# Crystals of space group P4/mmm compared by density and mean nearest-neighbour distance

We calculated the density and mean nearest-neighbour distance of 6 crystals of space group P4/mmm with MACE-MPA-0, using MACE, and list them in the table. Unlike the other columns, the mean atomic mass is not calculated but taken from the chemical formula.

```
crystal,density (g/cm³),mean atomic mass (u),mean nearest-neighbour distance (Å)
Ba3ZnP2Te,4.28,95,2.866
ScAlAs2,4.63,55,2.698
CoNi,8.91,59,2.475
ScZrN2,5.77,41,2.271
HfTi3N4,7.67,47,2.103
TiSiPb2O6,8.41,59,2.042
```

The mean nearest-neighbour distance and the density largely run against each other: a larger mean nearest-neighbour distance usually comes with a lower density. One exception is CoNi, which has a larger mean nearest-neighbour distance than HfTi3N4 (2.475 Å against 2.103 Å) but a higher density (8.91 g/cm³ against 7.67 g/cm³). Of the crystals in the table, Ba3ZnP2Te has the largest mean nearest-neighbour distance, at 2.866 Å, while TiSiPb2O6 has the smallest, at 2.042 Å.